**Table of Fermi velocity and density of states near the Fermi level for crystals with the fcc structure**

The table gives calculated values for 14 crystals with the fcc structure. It shows the Fermi velocity and density of states near the Fermi level. We used AM05 in Elk 10.4.9 for all of them. The relaxation of the structures was done beforehand, with PBEsol.

```
crystal,mean Fermi velocity (×10⁵ m/s),DOS within 0.2 eV of the Fermi level (states/eV per atom)
In,14.7,0.45
Pb,14.3,0.49
Au,13.4,0.28
Mg,11.4,0.46
Cu,10.9,0.30
Na,10.6,0.46
Ru,6.9,1.04
Rh,6.2,1.27
Nb,5.2,1.47
Co,3.8,1.14
Fe,3.8,1.62
Ca,3.7,1.29
Ti,3.6,1.64
Ni,2.9,1.66
```

The density of states near the Fermi level is highest for Ni, at 1.66 states/eV per atom. It is lowest for Au, at 0.28 states/eV per atom. Crystals with a higher density of states near the Fermi level mostly have a lower Fermi velocity. This is a trend, not a strict rule. The trend does not hold for Pb and Cu. Pb has a density of states near the Fermi level of 0.49 states/eV per atom and Cu one of 0.30 states/eV per atom. Still, the Fermi velocity of Pb is higher: 14.3 ×10⁵ m/s against 10.9 ×10⁵ m/s.